### Values of minimum direct gap, density and volume per atom for crystals of three elements

The 7 crystals of three elements below are listed with their minimum direct gap, density and volume per atom, computed by RPBE in SIESTA 5.4.2. Mean atomic masses are derived from the formulas, not from the calculations.

```
crystal            mean atomic mass (u)  minimum direct gap (eV)  density (g/cm³)  volume per atom (Å³)
TaAlO4 (P-4m2)                     45.3                      2.9             7.34                10.247
Sn4PbTe5 (I4/mmm)                 132.0                      0.4             6.25                35.068
Ga3AlAs4 (P3m1)                    67.0                      0.3             4.45                24.994
CdZnS2 (P-4m2)                     60.5                      1.5             4.15                24.191
Sc3AlN4 (Cmmm)                     27.2                      0.4             4.11                11.004
NaCuO (I4/mmm)                     34.2                      1.4             3.41                16.638
Li2CO3 (C2/m)                      12.3                      4.6             2.09                 9.785
```

No crystal in the table exceeds Li2CO3 in minimum direct gap (4.6 eV), and none falls below Ga3AlAs4 (0.3 eV). A larger volume per atom mostly goes with a smaller minimum direct gap in these crystals. Counter to this, CdZnS2 combines a larger volume per atom than Sc3AlN4 (24.191 Å³ against 11.004 Å³) with a larger minimum direct gap (1.5 eV against 0.4 eV). Averaged over the 3 crystals that contain oxygen, the minimum direct gap is 3.0 eV. The average over the others is 0.7 eV.